**A look at elastic constant C44 and Poisson's ratio in crystals of space group P6_3mc**

Calculations with PBE+D3(BJ), run in GPAW 26.7.0, supplied the elastic constant C44 and Poisson's ratio of the 10 crystals of space group P6_3mc collected in the table below. One column stands apart: the mean atomic mass is read off the formula, not obtained from the calculations.

```
crystal  mean atomic mass (u)  C44 (GPa)  Poisson's ratio
Al2SeS                   41.2          9             0.25
GaInSe2                  85.6          9             0.26
In2SeS                   85.2          9             0.28
Ga2TeSe                  86.5         10             0.25
GaInS2                   62.2         10             0.26
GeSeS                    61.2         11             0.26
HfTe2                   144.6         13             0.23
MoSeS                    69.0         22             0.20
WSeS                     98.3         23             0.19
MoTeSe                  100.8         27             0.19
```

There is a general trend linking the two properties. Crystals whose Poisson's ratio is higher mostly have an elastic constant C44 that is lower. Not every crystal follows suit. Although GaInS2 exceeds Al2SeS in Poisson's ratio, with 0.26 against 0.25, its elastic constant C44 of 10 GPa is higher than that of Al2SeS, which is 9 GPa. Taken as a group, the 3 crystals that contain indium reach an average Poisson's ratio of 0.27, whereas the rest average 0.22.